Point defects in crystals that contain zinc compared by change in volume per atom and distance to the site's neighbours

Calculations with PBEsol, run in VASP, supplied the change in volume per atom and distance to the site's neighbours of the 14 point defects in crystals that contain zinc collected in the table below.

```
crystal       crystal structure                                              defect  change in volume (%)  mean distance to neighbours (Å)
ZnS                      P6_3mc                          Ta-doped, cell of 36 atoms                   1.2                             2.37
Zn2HgTe2Se                 P3m1                          Mn-doped, cell of 24 atoms                   0.3                             2.61
Mg6ZnS7                    R-3m                                            5.56% Al                  -0.1                             2.49
SrHfZn4Sb4                 P2/m                                            12.5% In                   2.7                             3.01
ZnWO4                      P2/c                          In-doped, cell of 24 atoms                   2.9                             2.16
ZnSe                   wurtzite                          Al-doped, cell of 36 atoms                   1.4                             2.43
Mg2Zn2SeS3                 P3m1  16.7% Sb, +1.6% biaxial strain in the (0001) plane                   4.1                             2.70
Li4Zn4As3P                P-43m                          In-doped, cell of 24 atoms                   4.6                             2.66
Zn2GaCuS4                 I-42m                          Sn-doped, cell of 32 atoms                   2.5                             2.56
ZnTe                zinc blende                          Ag-doped, cell of 32 atoms                   0.3                             2.70
Zn4Cd2Te3Se3               P3m1                                            16.7% Al                  -0.1                             2.44
HgZnTe2                    P3m1                          Cl-doped, cell of 36 atoms                   1.8                             3.09
LiZn3                  P6_3/mmc                          Cu-doped, cell of 24 atoms                  -1.0                             2.66
ZnCdO2                     P3m1                                            16.7% Sn                   0.9                             2.30
```

The largest distance to the site's neighbours in the table belongs to Cl-doped HgZnTe2, at 3.09 Å, while In-doped ZnWO4 sits at the other end with 2.16 Å. Knowing the distance to the site's neighbours of a crystal here says little about its change in volume per atom, as the two do not follow each other in any clear way.